Summary of maximum zone-centre phonon frequency without LO shift and formation energy for crystals of space group I-4m2

Listed are 12 crystals of space group I-4m2 with their maximum zone-centre phonon frequency without LO shift and formation energy, as calculated by PBE in the unnamed code.

```
crystal	max. phonon at Γ, no LO shift (cm⁻¹)	formation energy (eV/atom)
HfSi4Ge5	378.81	0.1747
Si3GeC2	711.49	0.1733
GeBi2Te4	97.58	-0.0599
Hg3TeS2	229.27	-0.1327
In3SbP2	285.97	-0.1418
GaIn4Sb3As2	211.89	-0.1460
GeBiSbSe4	132.25	-0.1906
RbHg2AsSe	168.24	-0.3361
ZnPb2Se2S	224.38	-0.4334
RbCd2AsSe	183.50	-0.4660
GaIn5Pt3	160.47	-0.4693
AlGa4N5	741.06	-0.6193
```

The formation energy and the maximum zone-centre phonon frequency without LO shift do not appear to be related in any clear way here. Values of the maximum zone-centre phonon frequency without LO shift range from 97.58 cm⁻¹ for GeBi2Te4 to 741.06 cm⁻¹ for AlGa4N5.